Table of calculated density of states near the Fermi level and lattice parameter b for crystals of space group P2/m that contain sulfur

For 8 crystals of space group P2/m that contain sulfur, the density of states near the Fermi level and lattice parameter b were calculated with PBE+D3(BJ). The calculations were performed with VASP, and the results are collected in the table.

| crystal | DOS within 0.2 eV of the Fermi level (states/eV per atom) | b (Å) |
|---|---|---|
| TaSnSe2S2 | 0.386 | 3.550 |
| NbSnSe2S2 | 0.461 | 3.545 |
| TaSnS4 | 0.409 | 3.510 |
| NbSnS4 | 0.442 | 3.501 |
| TaIrS4 | 0.251 | 3.473 |
| ZrTaS4 | 0.341 | 3.456 |
| VSnS4 | 0.444 | 3.442 |
| PtWS4 | 0.464 | 3.393 |

The lattice parameter b is largest for TaSnSe2S2 (3.550 Å) and smallest for PtWS4 (3.393 Å). The density of states near the Fermi level does not follow the lattice parameter b in any clear way for these crystals. The 5 crystals that contain tin have a mean lattice parameter b of 3.510 Å, whereas the mean for the remaining crystals is 3.441 Å.